Shear modulus and minimum optical phonon frequency for a set of crystals that contain arsenic

The shear modulus and minimum optical phonon frequency given here for 6 crystals that contain arsenic are calculated values (r2SCAN+D3(BJ), the unnamed code).

```
crystal  structure  shear modulus (GPa)  min. optical phonon at Γ (cm⁻¹)
LiAsI4        C2/m                   10                            -38.0
Al2AsP         R3m                   48                             67.9
Al3AsP2       P3m1                   49                             82.8
Al4AsP3         Cm                   50                             96.5
In4AsP3         Cm                   33                             49.6
AsTeS2          P1                    5                             42.2
```

In general, the shear modulus is higher where the minimum optical phonon frequency is higher. AsTeS2 and LiAsI4 do not follow this trend. AsTeS2 has the higher minimum optical phonon frequency (42.2 cm⁻¹ against -38.0 cm⁻¹), but its shear modulus is lower (5 GPa against 10 GPa). Of the crystals in the table, Al4AsP3 has the highest minimum optical phonon frequency (96.5 cm⁻¹) and LiAsI4 the lowest minimum optical phonon frequency (-38.0 cm⁻¹). Frequencies are reported such that imaginary values carry a negative sign. Any negative entry therefore implies that the corresponding structure is unstable as given.